## Calculated shear modulus, band gap, elastic constant C13 and elastic constant C44 of crystals of space group R-3m that contain selenium

Calculations with LDA in SIESTA provided the shear modulus, band gap, elastic constant C13 and elastic constant C44 for the 7 crystals of space group R-3m that contain selenium in the following table.

| crystal | shear modulus (GPa) | band gap (eV) | C13 (GPa) | C44 (GPa) |
|---|---|---|---|---|
| CaPbSe2 | 33 | 1.38 | 45 | 49 |
| SrPbSe2 | 30 | 1.44 | 43 | 46 |
| MgPbSe2 | 34 | 0.75 | 47 | 45 |
| CdPbSe2 | 30 | 0.27 | 55 | 39 |
| Bi2Te2Se | 25 | 0.00 | 30 | 34 |
| InAgSe2 | 28 | 0.00 | 65 | 29 |
| Sc2Te2Se | 28 | 0.00 | 20 | 22 |

Replacing one element by the next heavier member of its group raises the band gap each time: MgPbSe2 0.75 eV, CaPbSe2 1.38 eV, SrPbSe2 1.44 eV. On the whole, the elastic constant C44 follows the band gap, with a larger band gap usually accompanied by a higher elastic constant C44. This does not hold for SrPbSe2 and CaPbSe2. The band gap of SrPbSe2 is larger (1.44 eV against 1.38 eV), while its elastic constant C44 is lower (46 GPa against 49 GPa). Averaged over the 4 crystals that contain lead, the band gap is 0.96 eV, compared with 0.00 eV for the rest.